Electron affinity, minimum direct gap and ionisation energy for films that contain cadmium

Calculations with HSE06@PBE in GPAW gave the electron affinity, minimum direct gap and ionisation energy shown here. The table contains 17 films that contain cadmium. These calculations start from structures relaxed with r2SCAN.

| crystal | crystal structure | film | electron affinity (eV) | minimum direct gap (eV) | ionisation energy (eV) |
|---|---|---|---|---|---|
| Cd2PI(11-20) | P3m1 | 8.7 Å | 3.686 | 2.06 | 5.751 |
| CdHClO(11-20) | P6_3mc | 3.7 Å | 3.703 | 5.05 | 8.757 |
| BeCd4Te3Se2(010) | Cm | 6.5 Å | 3.626 | 2.34 | 5.965 |
| ZnCdTe2(010) | Cm | 11.1 Å | 3.498 | 2.17 | 5.665 |
| CdPbTeS(11-20) | R3m | 4.2 Å | 3.184 | 2.85 | 5.565 |
| CdSeO4(100) | Pmn2_1 | 6.6 Å | 4.986 | 4.49 | 9.130 |
| MgCdSe2(11-20) | R3m | 6.5 Å | 3.570 | 2.84 | 6.412 |
| Zn2CdO3(110) | Cmc2_1 | 10.1 Å | 4.797 | 2.28 | 7.075 |
| CdHgS2(100) | Pmn2_1 | 6.3 Å | 4.058 | 2.55 | 6.593 |
| ZnCdSe2(11-20) | P3m1 | 8.3 Å | 3.844 | 2.60 | 6.446 |
| CdSe(10-10) | wurtzite | 11.2 Å | 4.336 | 1.90 | 6.237 |
| CdSnP2(110) | I-42d | 6.3 Å | 4.566 | 1.29 | 5.704 |
| BaCd2P2(11-20) | P-3m1 | 8.9 Å | 2.869 | 1.35 | 4.215 |
| Cd3Te2Se(010) | Imm2 | 20.2 Å | 4.199 | 1.53 | 5.734 |
| CdP2(010) | Pna2_1 | 5.5 Å | 3.337 | 1.57 | 4.835 |
| Zn2CdS3(110) | Cmc2_1 | 17.5 Å | 3.706 | 3.05 | 6.759 |
| ZnCdSeS(010) | Pmc2_1 | 14.1 Å | 4.012 | 2.27 | 6.278 |

The minimum direct gap ranges from 1.29 eV for CdSnP2(110) to 5.05 eV for CdHClO(11-20). The ionisation energy and the minimum direct gap tend to rise together. Where the ionisation energy is higher, the minimum direct gap is mostly larger too. Against the trend, the minimum direct gap of CdSe(10-10) is smaller than that of CdPbTeS(11-20), at 1.90 eV against 2.85 eV. This holds although the ionisation energy of CdSe(10-10) is higher, at 6.237 eV against 5.565 eV. For the 3 crystals that contain oxygen, the minimum direct gap averages 3.94 eV. For all others it averages 2.17 eV.